The values in the following table are the volume per atom, density and density of states near the Fermi level of 11 crystals of two elements. I obtained them from WC calculations carried out in SIESTA 5.4.2. Unlike the other columns, the mean atomic mass comes from the formula and not from any calculation.

```
crystal,structure,volume per atom (Å³),density (g/cm³),DOS within 0.2 eV of the Fermi level (states/eV per atom),mean atomic mass (u)
ZrB2,P6/mmm,10.133,6.16,0.10,37.6
FeNi3,Cu3Au type,10.633,9.06,0.70,58.0
Ge5C,P3m1,19.654,5.28,0.09,62.5
Mn6O,P-31m,9.893,8.29,1.15,49.4
LaS,rock salt,24.831,5.72,0.55,85.5
TiMo,CsCl type,15.456,7.73,1.70,71.9
TaPt,CsCl type,16.625,18.78,1.33,188.0
Ti2Ni,antifluorite,16.041,5.33,1.74,51.5
NiB,Cmcm,7.906,7.30,0.28,34.8
NbW3,Cmmm,16.231,16.48,0.40,161.1
FeNi,R-3m,10.833,8.78,0.84,57.3
```

I see a general tendency for the volume per atom to be larger in crystals whose mean atomic mass is higher. Compare FeNi3 and Ti2Ni. Although the mean atomic mass of FeNi3 (58.0 u) is higher than that of Ti2Ni (51.5 u), the volume per atom of FeNi3 (10.633 Å³) is smaller than that of Ti2Ni (16.041 Å³). Taking only the 4 crystals that contain nickel, I get a mean volume per atom of 11.353 Å³. For the rest the mean is 16.118 Å³. I find the largest volume per atom for LaS and the smallest for NiB, at 24.831 Å³ and 7.906 Å³ respectively.